# The shear modulus and mean nearest-neighbour distance of crystals of three elements

This table covers 8 crystals of three elements. Its columns show the shear modulus and mean nearest-neighbour distance. Each value is the result of a calculation with PBE, done in VASP.

| crystal | structure | shear modulus (GPa) | mean nearest-neighbour distance (Å) |
|---|---|---|---|
| Nb2CN | P4/mmm | 177.4 | 2.22 |
| Hf2CO | R-3m | 113.1 | 2.28 |
| AlCoCu | P3m1 | 55.0 | 2.50 |
| Ga3BiAs2 | I-4m2 | 28.2 | 2.56 |
| Ga4Sb3As | P-43m | 30.8 | 2.60 |
| In3SbP2 | I-4m2 | 25.1 | 2.65 |
| MnCdTe2 | R3m | 12.5 | 2.77 |
| Cs4IBr3 | Im-3m | 6.2 | 3.87 |

As a rule, the mean nearest-neighbour distance goes down as the shear modulus goes up. It is a tendency, not a law. The tendency does not hold for Ga4Sb3As and Ga3BiAs2. With 30.8 GPa against 28.2 GPa, Ga4Sb3As has the higher shear modulus, but with 2.60 Å against 2.56 Å, its mean nearest-neighbour distance is larger. Nb2CN has the highest shear modulus in the table, at 177.4 GPa. Cs4IBr3 has the lowest, at 6.2 GPa.